Calculations with GFN1-xTB in tblite 0.8.0 gave the lattice parameter c, density and lattice parameter b shown here. The table contains 10 crystals of space group Ima2.

```
crystal	c (Å)	density (g/cm³)	b (Å)
In2AsP	12.04	5.1	8.5108
SiGe5Sn2	11.81	5.1	8.3529
AlInP2	11.51	3.6	8.1295
Al3GaSbAs3	11.46	4.4	8.0740
AlGa2InAsP3	11.40	4.1	8.0203
GaAlAs2	11.35	4.5	8.0134
Al2GaInAsP3	11.24	3.7	8.0291
GaAlP2	11.20	3.0	7.9129
Al2AsP	11.12	3.1	7.8538
B2PN	8.32	3.1	5.8815
```

The lattice parameter c and the density tend to rise together. Where the lattice parameter c is larger, the density is mostly higher too. AlInP2 and GaAlAs2 form an exception. The lattice parameter c of AlInP2 is 11.51 Å, against 11.35 Å for GaAlAs2. The density of AlInP2 is 3.6 g/cm³, which is lower than the 4.5 g/cm³ of GaAlAs2.